A table of density, mean nearest-neighbour distance and band gap for crystals of space group I4/mcm that contain fluorine

We calculated the density, mean nearest-neighbour distance and band gap for 8 crystals of space group I4/mcm that contain fluorine and collected the results in the table below. The method was PBE, and the program was GPAW. Unlike the other columns, the mean atomic mass needed no calculation. We worked it out from the formula.

```
crystal  density (g/cm³)  mean nearest-neighbour distance (Å)  band gap (eV)  mean atomic mass (u)
LiHF2               2.35                                1.430           7.73                 11.49
NaHF2               2.49                                1.486           6.75                 15.50
SrPdF4              4.72                                2.101           1.11                 45.01
BaPdF4              4.89                                2.126           1.29                 53.29
CsAgF3              5.22                                2.331           0.00                 59.55
CsPbF3              5.70                                2.602           3.04                 79.42
AlTlF4              5.80                                2.018           4.19                 51.23
PdPbF4              6.60                                2.110           0.89                 64.94
```

The mean nearest-neighbour distance and the mean atomic mass tended to move together. Crystals whose mean nearest-neighbour distance was larger mostly had a mean atomic mass that was higher. Not all crystals followed this. Compared with AlTlF4, SrPdF4 had a larger mean nearest-neighbour distance, 2.101 Å against 2.018 Å, and still a lower mean atomic mass, 45.01 u against 51.23 u. Looking down the mean nearest-neighbour distance column, we found the largest value for CsPbF3 (2.602 Å) and the smallest for LiHF2 (1.430 Å).

PBE usually gives volumes slightly larger than measured ones, so the densities came out slightly too low.